For 10 crystals of space group P4/mmm that contain oxygen, the band gaps were calculated with HSE06@PBE, using GPAW 26.7.0, and are listed in the table. The structures used here come from an earlier relaxation with PBEsol. The mean atomic mass comes from the formula of each crystal rather than from the calculations.

| crystal | mean atomic mass (u) | band gap (eV) |
|---|---|---|
| Rb2NaAuO | 81 | 1.95 |
| WTeO6 | 51 | 2.15 |
| GaPb2SbO6 | 70 | 1.86 |
| CsLaNb2O7 | 52 | 3.55 |
| Li2TaNbO6 | 38 | 3.51 |
| SrCaHf2O6 | 58 | 5.58 |
| Ca3HgO4 | 48 | 1.21 |
| Ba2SrSn3O9 | 57 | 2.78 |
| Ca2HfSnO6 | 47 | 4.61 |
| Sr2TeO | 80 | 2.80 |

The mean atomic mass does not follow the band gap in any clear way across this set. The band gap of Ba2SrSn3O9, 2.78 eV, is close to the 2.80 eV of Sr2TeO. Their values of the mean atomic mass are well apart, 57 u and 80 u. Of all entries, Ca3HgO4 shows the smallest band gap, 1.21 eV, while SrCaHf2O6 shows the largest, 5.58 eV.